### Calculated elastic constant C44 and formation energy of crystals that contain caesium

Below are 7 crystals that contain caesium with their elastic constant C44 and formation energy, each calculated with MACE-MPA-0 using MACE 0.3.16.

| crystal | C44 (GPa) | formation energy (eV/atom) |
|---|---|---|
| Cs2AlAuI6 (P4/mmm) | 6 | -0.99 |
| Cs2InAuI6 (P4/mmm) | 6 | -0.96 |
| Cs2GaAuI6 (P4/mmm) | 7 | -0.92 |
| CsPt2S3 (R-3m) | 8 | -0.71 |
| CsGaCl3 (cubic perovskite) | 14 | -1.48 |
| CsLiNb2O6 (P4/mmm) | 69 | -2.39 |
| CsNaNb2O6 (P4/mmm) | 79 | -2.43 |

In most pairs of crystals, the one with the higher elastic constant C44 has the lower formation energy. One exception involves CsPt2S3 and Cs2AlAuI6. The elastic constant C44 of CsPt2S3 (8 GPa) exceeds that of Cs2AlAuI6 (6 GPa), while its formation energy (-0.71 eV/atom) is higher than that of Cs2AlAuI6 (-0.99 eV/atom).